Calculated mean nearest-neighbour distance, density and band gap for crystals that contain cadmium

The table below lists the mean nearest-neighbour distance, density and band gap of 16 crystals that contain cadmium, all calculated with PBEsol in SIESTA.

```
crystal           structure  mean nearest-neighbour distance (Å)  density (g/cm³)  band gap (eV)
CdAg                  Fd-3m                                2.876            9.985           0.00
CdWPb2O6               Imm2                                2.049            9.176           2.44
MnAlCdCu               P4mm                                2.607            7.491           0.00
CdO             zinc blende                                2.192            6.577           0.00
ZnCdNiO3               Imm2                                1.992            6.146           0.00
Ba2CdN2              I4/mmm                                2.265            5.956           0.29
MgZnCd2O4                Pm                                2.027            5.729           0.56
Mg2Zn3Cd2HgTe8           Cm                                2.705            5.465           1.03
CdGeAs2                Aem2                                2.489            5.404           0.00
Be4CdTe4S              Imm2                                2.337            5.120           2.27
ZnCd3Se2S2             Cmm2                                2.465            5.107           0.95
CdS                     R3m                                2.527            4.824           1.23
Sr2CdSi2O7          P-42_1m                                1.831            4.330           3.50
MgCdHF3                Cmcm                                1.907            4.272           4.20
MgCd2SeS2              P3m1                                2.529            4.264           1.14
Na4Li2CdBr8          I4/mmm                                2.846            3.661           3.44
```

Of all the entries, Na4Li2CdBr8 has the lowest density (3.661 g/cm³), while CdAg has the highest (9.985 g/cm³). There is a general tendency for the density to be lower when the band gap is larger, but it is a tendency, not a strict rule. Compare CdWPb2O6 with CdGeAs2. Although CdWPb2O6 has the larger band gap, 2.44 eV against 0.00 eV, its density of 9.176 g/cm³ is higher than that of CdGeAs2, 5.404 g/cm³.